For 11 crystals that contain hydrogen I have computed the minimum optical phonon frequency and elastic constant C11 with r2SCAN, using the unnamed code. The results are collected in the table below.

```
crystal	structure	min. optical phonon at Γ (cm⁻¹)	C11 (GPa)
ZrH2	I4/mmm	1002.74	231.33
Na4LiH5	I4/mmm	-224.29	58.14
Mg2AsH	P4/mmm	104.27	125.46
LaH2F	P6/mmm	60.95	107.68
LuH2	fluorite	975.65	165.69
PdSnH6	R-3	147.19	40.59
TiH2	I4/mmm	1086.24	238.74
SrCdSnH2	P3m1	79.20	92.24
Cd2AsH	P4/mmm	-32.01	82.43
LaH2	fluorite	807.30	94.13
Li2HCl	R-3m	201.72	67.19
```

Of the crystals in the table, TiH2 has the highest minimum optical phonon frequency, 1086.24 cm⁻¹, and Na4LiH5 the lowest, -224.29 cm⁻¹. By and large, elastic constant C11 and minimum optical phonon frequency move in the same direction in this table. Consider LaH2F and Li2HCl. The elastic constant C11 is 107.68 GPa for LaH2F and 67.19 GPa for Li2HCl, so LaH2F has the higher elastic constant C11. Its minimum optical phonon frequency, however, is lower: 60.95 cm⁻¹, as against 201.72 cm⁻¹.

Following common practice, I write imaginary phonon frequencies with a minus sign. Whenever the table contains such a value, the structure cannot be stable in this arrangement.